### Calculated maximum atomic spin moment and density of states near the Fermi level for crystals of space group Fm-3m that contain oxygen

The table lists the maximum atomic spin moment and density of states near the Fermi level of 9 crystals of space group Fm-3m that contain oxygen, calculated with r2SCAN in GPAW 26.7.0. The column of mean atomic mass is taken from the formula of each crystal.

```
crystal    max. spin moment of an atom (μB)  mean atomic mass (u)  DOS within 0.2 eV of the Fermi level (states/eV per atom)
Sr2TiCrO6                              1.97                 37.11                                                        0.4
Sr2CrGeO6                              2.04                 39.59                                                        0.4
Sr2CrSnO6                              2.01                 44.19                                                        0.4
La2TiCoO6                              2.64                 48.06                                                        0.5
Sr2HfCrO6                              1.99                 50.17                                                        0.4
Sr2CoWO6                               2.68                 51.40                                                        0.4
Sr2CuWO6                               0.68                 51.86                                                        0.2
Sr2CrPbO6                              2.00                 53.04                                                        0.5
Ba2NbRuO6                              0.80                 56.46                                                        0.3
```

The density of states near the Fermi level and the maximum atomic spin moment mostly rise together across the table. One exception is Sr2CrPbO6. It has a higher density of states near the Fermi level than Sr2CoWO6, 0.5 states/eV per atom against 0.4 states/eV per atom, but a smaller maximum atomic spin moment, 2.00 μB against 2.68 μB. The largest maximum atomic spin moment is found for Sr2CoWO6 and the smallest for Sr2CuWO6, with 2.68 μB and 0.68 μB.